We calculate the band gaps of 11 crystals that contain fluorine. We use LDA (VWN) and run the calculations in FLEUR MaX-R8.1. The table below shows the results. The crystal structures come from an earlier relaxation with PBEsol. The formula fixes the mean atomic mass. The calculations do not produce it.

| crystal | mean atomic mass (u) | band gap (eV) |
|---|---|---|
| Mg3ZnF8 (Cmmm) | 24.19 | 5.399 |
| LiAsF6 (R-3) | 24.48 | 4.954 |
| YH2F (P4/mmm) | 27.48 | 2.098 |
| CaClF (P4/nmm) | 31.51 | 5.380 |
| K2NaRhF6 (Fm-3m) | 31.81 | 1.873 |
| CuF2 (P4_2/mnm) | 33.85 | 0.000 |
| K2PdF4 (P4/mmm) | 37.23 | 1.340 |
| RbCuF3 (cubic perovskite) | 41.20 | 0.000 |
| MgHgF3 (cubic perovskite) | 56.38 | 0.000 |
| TlCuF4 (R-3m) | 57.32 | 0.000 |
| CsPbF3 (cubic perovskite) | 79.42 | 2.577 |

As a rule, a higher mean atomic mass comes with a smaller band gap. The rule is a tendency, not a law. CuF2 has a mean atomic mass of 33.85 u and a band gap of 0.000 eV. CsPbF3 has a higher mean atomic mass, 79.42 u. Its band gap, 2.577 eV, is nonetheless larger. This pair goes against the trend. Group the crystals. Those that contain copper (3 of them) average 0.000 eV in band gap. The remaining ones average 2.953 eV. Compare CaClF with K2NaRhF6. The mean atomic mass is almost equal (31.51 u and 31.81 u). The band gap is not (5.380 eV and 1.873 eV).